**Calculated shortest interatomic distance and c/a ratio of crystals that contain indium**

We calculate the shortest interatomic distance and c/a ratio of 15 crystals that contain indium with PBEsol in the unnamed plane-wave code, and the following table reports the results.

```
crystal,structure,shortest distance (Å),c/a
Ti2InB2,P-6m2,1.76,2.56
Zn3InGaO6,R3m,1.90,12.58
InGaZnO4,R3m,1.91,7.77
Ti2InN,P6_3/mmc,2.08,4.55
Ti2InC,P6_3/mmc,2.11,4.52
In2Co3S2,R-3m,2.13,2.56
Nb2InC,P6_3/mmc,2.17,4.54
Hf2InC,P6_3/mmc,2.25,4.47
In2S3,corundum,2.56,2.68
InMo3Se3,P6_3/m,2.59,0.51
InSe,P6_3/mmc,2.62,4.13
AgInTe2,chalcopyrite,2.75,1.99
In2HgTe4,I-4,2.81,1.99
InSb,wurtzite,2.82,1.65
Sc2In,P6_3/mmc,2.88,1.24
```

For the shortest interatomic distance, Sc2In marks the upper end of the table at 2.88 Å, and Ti2InB2 marks the lower end at 1.76 Å. Crystals with a larger c/a ratio mostly have a smaller shortest interatomic distance. Nb2InC and Ti2InB2 depart from the trend. With a c/a ratio of 4.54, Nb2InC exceeds Ti2InB2 (2.56), yet the shortest interatomic distance of Nb2InC, 2.17 Å, is larger than that of Ti2InB2, 1.76 Å. The tendency fails again for In2HgTe4 and InMo3Se3. In2HgTe4 has the larger c/a ratio, 1.99 against 0.51, while its shortest interatomic distance of 2.81 Å remains larger than the 2.59 Å we find for InMo3Se3. For the 3 crystals that contain titanium, the shortest interatomic distance averages 1.98 Å. The remaining crystals average 2.45 Å.